# Crystals that contain hafnium: density, formation energy and mean nearest-neighbour distance

Below are 11 crystals that contain hafnium. Their density, formation energy and mean nearest-neighbour distance were calculated with PET-MAD-S 1.6. The program was UPET 0.3.1. The column with the mean atomic mass needs no calculation. The formula determines it.

| crystal | structure | density (g/cm³) | mean atomic mass (u) | formation energy (eV/atom) | mean nearest-neighbour distance (Å) |
|---|---|---|---|---|---|
| Hf3Ti | Imm2 | 11.3 | 145.83 | 0.03 | 3.0643 |
| HfTi | Pmm2 | 9.5 | 113.18 | 0.01 | 2.8288 |
| HfSi2 | P6/mmm | 8.1 | 78.22 | -0.19 | 2.5084 |
| HfTiAl4 | F-43m | 5.6 | 55.71 | -0.44 | 2.7382 |
| HfC | P3m1 | 10.0 | 95.25 | -0.53 | 2.1613 |
| Hf2TaN3 | P-6m2 | 14.1 | 96.66 | -1.51 | 2.2503 |
| Hf3N2 | R-3m | 13.6 | 112.70 | -1.58 | 2.2685 |
| ZrHf2TaNbN5 | Imm2 | 11.5 | 79.21 | -1.60 | 2.2169 |
| Ba2Hf2N3Cl3 | P-4m2 | 6.1 | 78.00 | -1.65 | 2.4426 |
| Zr3HfCN3 | Amm2 | 8.6 | 63.27 | -1.79 | 2.2813 |
| Hf3N4 | C2/m | 10.8 | 84.50 | -1.93 | 2.1491 |

No crystal in the table has a formation energy above that of Hf3Ti, which is 0.03 eV/atom. No crystal has one below that of Hf3N4, which is -1.93 eV/atom. As a rule, a larger mean nearest-neighbour distance goes with a higher formation energy in this table. The tendency does not hold for Ba2Hf2N3Cl3 and HfC. The mean nearest-neighbour distance of Ba2Hf2N3Cl3 is 2.4426 Å, that of HfC is 2.1613 Å. The formation energy of Ba2Hf2N3Cl3 is -1.65 eV/atom, that of HfC is -0.53 eV/atom, so it is lower for Ba2Hf2N3Cl3. Zr3HfCN3 and Hf2TaN3 are another exception. Zr3HfCN3 has the larger mean nearest-neighbour distance, with 2.2813 Å against 2.2503 Å. Yet its formation energy of -1.79 eV/atom is lower than that of Hf2TaN3, which is -1.51 eV/atom.